## Minimum direct gaps in crystals of space group P6_3mc that contain iodine

For 6 crystals of space group P6_3mc that contain iodine I computed the minimum direct gaps using HSE06@PBE as implemented in GPAW 26.7.0. The values are collected below. Before these calculations I relaxed the structures with PBE+D3(BJ). The column with mean atomic mass is taken from the formula, not from any calculation.

| crystal | minimum direct gap (eV) | mean atomic mass (u) |
|---|---|---|
| Hg3AsSe4I | 2.03 | 124.4 |
| AgI | 2.40 | 117.4 |
| PbI2 | 2.80 | 153.7 |
| CdI2 | 3.14 | 122.1 |
| MgI2 | 4.76 | 92.7 |
| CaI2 | 5.24 | 98.0 |

Of all entries, CaI2 comes out with the largest minimum direct gap (5.24 eV), while Hg3AsSe4I has the smallest (2.03 eV). Crystals with a higher mean atomic mass mostly have a smaller minimum direct gap, though not without exceptions. Compare PbI2 with Hg3AsSe4I: the first has the higher mean atomic mass (153.7 u against 124.4 u) and still the larger minimum direct gap (2.80 eV against 2.03 eV).